**Calculated band gap, mean nearest-neighbour distance and layer spacing of sheets that contain tungsten**

The band gap, mean nearest-neighbour distance and layer spacing of 7 sheets that contain tungsten are shown below. They were computed with the unnamed plane-wave code at the r2SCAN+D3(BJ)-ATM level.

```
crystal      form  band gap (eV)  mean nearest-neighbour distance (Å)  layer spacing (Å)
WTeS     4 layers            0.0                                 2.52               6.73
WMoSe4   5 layers            1.2                                 2.53               6.60
W2SeS3   2 layers            1.6                                 2.42               6.50
WSeS     3 layers            1.0                                 2.45               6.47
WS2      4 layers            1.3                                 2.41               6.27
TaWS4    2 layers            0.0                                 2.42               6.13
VWS4     3 layers            0.0                                 2.36               6.09
```

The layer spacing of WTeS is 6.73 Å. This is the largest value in the table. The layer spacing of VWS4 is the smallest, at 6.09 Å. Most crystals with a larger mean nearest-neighbour distance also show a larger layer spacing. Compare WMoSe4 and WTeS. The mean nearest-neighbour distance is 2.53 Å for WMoSe4 and 2.52 Å for WTeS. The layer spacing is 6.60 Å for WMoSe4 and 6.73 Å for WTeS. So WMoSe4 has the larger mean nearest-neighbour distance but the smaller layer spacing. The 3 crystals that contain selenium have a mean layer spacing of 6.52 Å. The others have a mean of 6.30 Å.